Listed are 14 films with (11-20) faces and their surface energy and ionisation energy. The calculations used PBEsol and were carried out in Quantum ESPRESSO 7.5.

| crystal | crystal structure | film | surface energy (J/m²) | ionisation energy (eV) |
|---|---|---|---|---|
| GaIn3P4(11-20) | R3m | 6.1 Å | 0.7 | 5.3 |
| ScAlTeC(11-20) | R3m | 7.6 Å | 0.7 | 4.2 |
| GaAlSb2(11-20) | R3m | 4.3 Å | 0.5 | 5.0 |
| Ga4C3(11-20) | R-3m | 8.4 Å | 1.5 | 4.6 |
| CdSiAs2(11-20) | R3m | 8.2 Å | 0.3 | 4.9 |
| InAgO2(11-20) | R-3m | 9.9 Å | 0.9 | 5.1 |
| Zn3Te2S(11-20) | P3m1 | 4.1 Å | 0.2 | 5.6 |
| GaAl3N4(11-20) | P3m1 | 4.7 Å | 2.3 | 5.5 |
| MgZnO2(11-20) | R3m | 8.1 Å | 1.2 | 5.6 |
| Al2Ga3Sb5(11-20) | R3m | 4.3 Å | 0.5 | 5.0 |
| In3AsPN(11-20) | P3m1 | 7.9 Å | 0.4 | 5.1 |
| ZrZnO3(11-20) | R3c | 10.6 Å | 1.3 | 6.8 |
| Al5As4P(11-20) | R3m | 8.0 Å | 0.8 | 5.5 |
| Y2CoAgBi2(11-20) | R3m | 4.6 Å | 1.0 | 3.6 |

Between the ionisation energy and the surface energy, this table shows no clear connection. The ionisation energy ranges from 3.6 eV for Y2CoAgBi2(11-20) to 6.8 eV for ZrZnO3(11-20).